# Calculated maximum gap near the Fermi level and maximum atomic spin moment for hydrogen vacancies

The maximum gap near the Fermi level and maximum atomic spin moment of 7 hydrogen vacancies, calculated at the PBEsol level with the unnamed plane-wave code, are listed in the table.

```
crystal   crystal structure                                               defect  max. gap near the Fermi level (eV)  max. spin moment of an atom (μB)
HC2N3                Cmc2_1                          H vacancy, cell of 47 atoms                               3.581                             0.389
ZnH2O2                    –                   H vacancy, sheet, cell of 34 atoms                               2.148                             0.349
CdHClO               P6_3mc                          H vacancy, cell of 31 atoms                               2.028                             0.735
Rb3KH2F2             I4/mmm                          H vacancy, cell of 31 atoms                               2.015                             0.018
MgH2                 rutile                          H vacancy, cell of 47 atoms                               1.980                             0.016
CsRb3H4               Pm-3m  H vacancy (next to 2 Cs and 4 Rb), cell of 31 atoms                               1.870                             0.018
LiH               rock salt                          H vacancy, cell of 53 atoms                               1.710                             0.015
```

- A larger maximum atomic spin moment is generally accompanied by a larger maximum gap near the Fermi level, although the trend is not strict.
- This tendency is not followed by the H vacancy in CdHClO and the H vacancy in HC2N3. Although the maximum atomic spin moment of the H vacancy in CdHClO is larger (0.735 μB against 0.389 μB), its maximum gap near the Fermi level of 2.028 eV is smaller than the 3.581 eV of the H vacancy in HC2N3.
- The largest maximum atomic spin moment is found for the H vacancy in CdHClO (0.735 μB), the smallest for the H vacancy in LiH (0.015 μB).